Volume per atom and density of crystals of two elements

Calculations with revPBE+D4, performed in the unnamed plane-wave code, provide the volume per atom and density of the 8 crystals of two elements gathered in the following table. The column for mean atomic mass is derived from the chemical formula rather than from the calculations.

```
crystal    structure  volume per atom (Å³)  mean atomic mass (u)  density (g/cm³)
WC         rock salt                 10.22                  97.9            15.91
TaN        NiAs type                 10.70                  97.5            15.13
GaN         wurtzite                 11.23                  41.9             6.19
InPd       CsCl type                 17.45                 110.6            10.53
MoSe2       P6_3/mmc                 19.34                  84.6             7.27
SnS        rock salt                 23.85                  75.4             5.25
BaSi2      CdI2 type                 24.83                  64.5             4.31
CdTe     zinc blende                 34.54                 120.0             5.77
```

The density ranges from 4.31 g/cm³ for BaSi2 to 15.91 g/cm³ for WC. On the whole, the density is lower where the volume per atom is larger, although the trend is not strict.

Not every pair follows this pattern. Although InPd has a larger volume per atom than GaN, 17.45 Å³ versus 11.23 Å³, its density of 10.53 g/cm³ is higher than that of GaN, which is 6.19 g/cm³. Comparing InPd with GaN, the larger volume per atom of InPd would by itself lower its density. Its mean atomic mass of 110.6 u, however, exceeds the 41.9 u of GaN, and since density is the ratio of the two, InPd ends up the denser.